13 point defects in crystals that contain oxygen. Columns: gap between filled and empty levels, defect formation energy, outward shift of the neighbours and maximum shift of a host atom. Values calculated with PBEsol, run in VASP 6.6.1.

\begin{tabular}{lrrrrrr}
\hline
crystal & crystal structure & defect & gap between filled and empty levels (eV) & defect formation energy (eV) & mean outward shift of neighbours (Å) & max. shift of a host atom (Å) \\
\hline
WMoO6 & P4mm & O vacancy (next to 1 W), cell of 31 atoms & 0.0 & 3.34 & 0.40 & 0.4 \\
Zr3HfO8 & I-42m & Zr vacancy (site 2 of 2), cell of 23 atoms & 0.0 & 16.90 & 0.22 & 0.3 \\
Mg3CdO4 & Pm-3m & Mg vacancy, cell of 31 atoms & 0.0 & 5.66 & 0.17 & 0.2 \\
K2TaNbO6 & Pm & O vacancy (site 2 of 5), cell of 29 atoms & 0.0 & 5.43 & 0.16 & 0.2 \\
Na2TaNbO6 & R-3 & Na-on-Ta antisite, cell of 40 atoms & 0.0 & 14.11 & 0.15 & 0.3 \\
GaIn3O6 & R3 & In-on-Ga antisite, cell of 40 atoms & 1.4 & 0.82 & 0.12 & 0.2 \\
AlGaIn2O4 & P-3m1 & O vacancy (3-fold site), cell of 31 atoms & 0.0 & 5.14 & 0.10 & 0.4 \\
CaTi2PbO6 & P4mm & Pb-on-Ca antisite, cell of 40 atoms & 1.9 & 4.04 & 0.01 & 0.1 \\
HfSnO4 & Cmmm & Sn-on-Hf antisite, cell of 24 atoms & 2.2 & 5.58 & 0.00 & 0.0 \\
AlInO3 & R3c & O vacancy, cell of 39 atoms & 1.6 & 4.84 & -0.03 & 0.4 \\
Al2Ga2GeO8 & Cm & O vacancy (site 4 of 8), cell of 25 atoms & 2.8 & 5.33 & -0.07 & 0.4 \\
GaInO3 & R-3 & Ga-on-In antisite, cell of 40 atoms & 1.6 & -0.50 & -0.11 & 0.2 \\
Ta3NbO10 & Amm2 & O vacancy (site 5 of 6), cell of 27 atoms & 0.7 & 6.01 & -0.17 & 0.3 \\
\hline
\end{tabular}

The largest outward shift of the neighbours belongs to the O vacancy in WMoO6 (0.40 Å) and the smallest to the O vacancy in Ta3NbO10 (-0.17 Å). In most rows a larger outward shift of the neighbours goes with a smaller gap between filled and empty levels. Counterexample: outward shift of the neighbours of the Pb-on-Ca antisite in CaTi2PbO6 is larger than that of the O vacancy in Ta3NbO10 (0.01 Å, -0.17 Å), yet the gap between filled and empty levels of the Pb-on-Ca antisite in CaTi2PbO6 is larger (1.9 eV, 0.7 eV).

Defect energies: neutral defects, atoms exchanged with the pure elements.